### Calculated minimum direct gap and mean nearest-neighbour distance of crystals that contain silicon

The table below lists the calculated minimum direct gap and mean nearest-neighbour distance of 8 crystals that contain silicon. All values were obtained with LDA in the unnamed plane-wave code.

```
crystal           minimum direct gap (eV)  mean nearest-neighbour distance (Å)
HfSi5N8 (I-4)                        3.47                               1.7459
SiC (P3m1)                           3.07                               1.8729
SiGe2SnO8 (Cmm2)                     2.06                               1.8345
Si11C (R3)                           0.65                               2.1437
SiGeO4 (P-6m2)                       4.31                               1.6244
SiS2 (I-42d)                         2.71                               2.1286
MgIn2SiO6 (I4/m)                     0.92                               1.8585
Si11Ge (R3)                          0.87                               2.3360
```

The mean nearest-neighbour distance ranges from 1.6244 Å for SiGeO4 to 2.3360 Å for Si11Ge. When the crystals are compared pairwise, the one with the larger mean nearest-neighbour distance mostly has the smaller minimum direct gap.

Not every pair follows the rule. For SiC the mean nearest-neighbour distance is 1.8729 Å and for SiGe2SnO8 it is 1.8345 Å, yet the minimum direct gap of SiC (3.07 eV) is larger than that of SiGe2SnO8 (2.06 eV). The mean nearest-neighbour distance is almost equal for Si11C (2.1437 Å) and SiS2 (2.1286 Å), whereas the minimum direct gap is 0.65 eV for the former and 2.71 eV for the latter.